## Band gap and effective hole mass of crystals that contain gallium

Calculated band gap and effective hole mass for 12 crystals that contain gallium follow. Method: PW91, program: SIESTA 5.4.2. Geometry came from a prior PBEsol relaxation.

| crystal | band gap (eV) | hole mass (mₑ) |
|---|---|---|
| VGaC2 (P6_3mc) | 0.38 | 0.8 |
| Al5GaN6 (P3m1) | 3.62 | 0.8 |
| Sc2GaInO6 (P-3m1) | 2.21 | 0.7 |
| Sc2AlGaN4 (R3m) | 0.72 | 0.7 |
| AlGaB2N4 (Amm2) | 3.18 | 0.6 |
| ScGaN2 (R-3m) | 1.44 | 0.6 |
| Al5GaP6 (P3m1) | 1.71 | 0.4 |
| Ga2InN3 (P3m1) | 0.42 | 0.3 |
| Al5GaAs6 (P3m1) | 1.34 | 0.3 |
| AlGaInP3 (C222) | 1.52 | 0.2 |
| AlGaInP3 (C222_1) | 1.60 | 0.2 |
| Al5GaSb6 (P3m1) | 0.64 | 0.2 |

Band gap ranges from 0.38 eV for VGaC2 to 3.62 eV for Al5GaN6. No clear link between band gap and effective hole mass appears in these data. Band gap drops steadily along the series Al5GaN6 3.62 eV, Al5GaP6 1.71 eV, Al5GaAs6 1.34 eV, Al5GaSb6 0.64 eV.